# Computed minimum direct gap and effective hole mass for crystals that contain bromine

Using VASP with r2SCAN, I obtained the minimum direct gap and effective hole mass of 9 crystals that contain bromine, listed in the table below. I took the geometries from a prior relaxation with PBE.

| crystal | minimum direct gap (eV) | hole mass (mₑ) |
|---|---|---|
| K5Br4Cl (I4/mmm) | 4.995 | 1.80 |
| Na6IBrO2 (P4/mmm) | 2.490 | 1.62 |
| K6IBrO2 (P4/mmm) | 1.361 | 1.45 |
| Na5Br4Cl (I4/mmm) | 4.951 | 1.34 |
| Cu5Br4Cl (I4/mmm) | 1.529 | 0.83 |
| Tl2BrCl (P4/mmm) | 2.491 | 0.46 |
| CsPbBr2Cl (P4/mmm) | 2.071 | 0.20 |
| Cs2Sn2Br3Cl3 (Pmmm) | 0.792 | 0.09 |
| Cs2Sn2Br3Cl3 (P4mm) | 0.864 | 0.09 |

Separating the 3 crystals that contain caesium from the rest gives mean effective hole masses of 0.13 mₑ and 1.25 mₑ, respectively. Crystals with a larger effective hole mass tend to have a larger minimum direct gap as well, although the trend is not without exceptions. This does not hold for K6IBrO2 and Tl2BrCl. Although the effective hole mass of K6IBrO2 is larger (1.45 mₑ compared with 0.46 mₑ), its minimum direct gap of 1.361 eV is smaller than the 2.491 eV of Tl2BrCl.